**Calculated formation energy, volume per atom and density for crystals of three elements**

We calculate the formation energy, volume per atom and density of 16 crystals of three elements with PBE, running VASP, and collect the results in this table. We derive the mean atomic mass from the chemical formula, not from the calculations.

```
crystal             formation energy (eV/atom)  volume per atom (Å³)  mean atomic mass (u)  density (g/cm³)
Cs5Sr2Bi3 (I4/mmm)                      -0.526                 52.96                146.67              4.6
ZrCdSb2 (P3m1)                          -0.116                 30.43                111.79              6.1
InAgSe (P4/mmm)                          0.045                 29.05                100.55              5.7
Ga3Sb2P (C222)                          -0.195                 26.68                 80.61              5.0
Zn3Cd3P4 (P-42m)                         0.073                 21.55                 65.73              5.1
CuAg3Au8 (C222)                          0.103                 20.35                163.58             13.3
LaAgO2 (P-6m2)                          -1.999                 18.41                 69.69              6.3
MgZnAg6 (P4/mmm)                        -0.098                 17.50                 92.11              8.7
Si3GeO8 (P312)                          -2.495                 16.66                 23.74              2.4
NiSb2O4 (P4_2/mbc)                      -1.148                 15.48                 52.32              5.6
Ta2MoO8 (Cmmm)                          -2.503                 14.08                 53.26              6.3
ZrNb3C4 (R-3m)                          -0.706                 11.66                 52.25              7.4
NbPO4 (Cmcm)                            -2.192                 11.34                 31.31              4.6
Sc5NiN6 (P-3m1)                         -1.460                 10.93                 30.63              4.7
ReMoB2 (I4_1md)                         -0.284                 10.28                 75.95             12.3
GeSnC6 (P-42m)                           1.196                  9.57                 32.93              5.7
```

GeSnC6 shows the smallest volume per atom (9.57 Å³), while Cs5Sr2Bi3 shows the largest (52.96 Å³). The data show a tendency for the mean atomic mass to follow the volume per atom, so crystals with a larger volume per atom mostly show a higher mean atomic mass. Si3GeO8 and ReMoB2 run against this tendency: Si3GeO8 has the larger volume per atom (16.66 Å³ against 10.28 Å³), yet its mean atomic mass is lower (23.74 u against 75.95 u). The volume per atom of InAgSe (29.05 Å³) is larger than that of CuAg3Au8 (20.35 Å³), and still the mean atomic mass of InAgSe, 100.55 u, is lower than the 163.58 u of CuAg3Au8. This pair also runs against the tendency.